# Debye temperature, elastic constant C11 and elastic constant C12 across a set of crystals that contain lead

The table below lists the Debye temperature, elastic constant C11 and elastic constant C12 of 6 crystals that contain lead, all calculated with MACE-MPA-0 in MACE 0.3.16.

```
crystal	structure	elastic Debye temperature (K)	C11 (GPa)	C12 (GPa)
Cs2PbCl6	Fm-3m	121	16.80	4.65
Ba3Nb2PbO9	P-3m1	347	168.03	63.38
Zr3Sn2Pb5O15	R3m	300	208.71	86.43
SrPbO3	cubic perovskite	373	223.12	55.45
Li2SnPb	P4/mmm	176	55.67	13.50
TaAlPb2O6	Fm-3m	416	243.45	127.68
```

At 416 K, the Debye temperature of TaAlPb2O6 is highest among these crystals, and at 121 K, that of Cs2PbCl6 is lowest. In these crystals, a higher elastic constant C11 generally goes along with a higher Debye temperature. The trend does not hold for every pair. For Zr3Sn2Pb5O15 the elastic constant C11 is 208.71 GPa, higher than the 168.03 GPa of Ba3Nb2PbO9, but the Debye temperature of Zr3Sn2Pb5O15 is 300 K, which is lower than the 347 K found for Ba3Nb2PbO9.